**Results for crystals of space group I-4m2: density, Young's modulus and band gap**

Listed below are the density, Young's modulus and band gap of 11 crystals of space group I-4m2, as calculated with PBEsol in VASP 6.6.1. Unlike the other columns, the mean atomic mass is simply worked out from the formula.

```
crystal	density (g/cm³)	Young's modulus (GPa)	mean atomic mass (u)	band gap (eV)
Ga2CuSbS2	5.0	79	65	0.00
Ga2AgAsSe2	5.6	63	80	0.00
Si3Ge5Sn2	4.8	107	68	0.00
In3SbN2	6.6	20	82	0.00
In2CuAsS2	5.2	67	72	0.00
Ga2InSb2P	5.3	71	88	0.00
SrZnCuGe2	6.4	110	72	0.00
InAgAu2	14.4	75	154	0.00
AlB2P3	2.8	223	24	0.44
LaYV2O8	4.5	112	38	2.94
ZrSiO4	4.4	172	31	3.36
```

The Young's modulus and the mean atomic mass tend to move in opposite directions: where the Young's modulus is higher, the mean atomic mass is usually lower. InAgAu2 and Ga2AgAsSe2 go against this tendency. With a Young's modulus of 75 GPa, InAgAu2 is above Ga2AgAsSe2 (63 GPa), while the mean atomic mass of InAgAu2, 154 u, is higher than that of Ga2AgAsSe2, 80 u.

Not all of these crystals may be possible to make, and calculations of this kind can't tell us which. Some exist only on paper.